### Results for crystals that contain germanium: maximum zone-centre phonon frequency without LO shift and elastic constant C33

Calculated maximum zone-centre phonon frequency without LO shift and elastic constant C33 are given for 8 crystals that contain germanium. The calculations used PET-OMAD-S and were run in UPET.

| crystal | structure | max. phonon at Γ, no LO shift (cm⁻¹) | C33 (GPa) |
|---|---|---|---|
| SiGe | P-6m2 | 446.8 | 161 |
| Si3GeSn2 | P3m1 | 436.0 | 121 |
| Mg2GePBr3 | P4/mmm | 235.5 | 104 |
| ZrGeO4 | I-4m2 | 710.9 | 251 |
| Ge4SnC | I-4m2 | 490.5 | 119 |
| Si5GeSnC5 | R3 | 778.7 | 348 |
| Pd4SiGe | P-6 | 389.8 | 183 |
| ZnGeN2 | R-3m | 618.4 | 434 |

- The maximum zone-centre phonon frequency without LO shift and the elastic constant C33 broadly rise together: a higher maximum zone-centre phonon frequency without LO shift usually comes with a higher elastic constant C33.
- The tendency does not hold for Ge4SnC compared with Pd4SiGe. With a higher maximum zone-centre phonon frequency without LO shift (490.5 cm⁻¹, against 389.8 cm⁻¹ for Pd4SiGe), Ge4SnC has a lower elastic constant C33, 119 GPa against 183 GPa.
- In this table the maximum zone-centre phonon frequency without LO shift is highest for Si5GeSnC5 and lowest for Mg2GePBr3, with values of 778.7 cm⁻¹ and 235.5 cm⁻¹.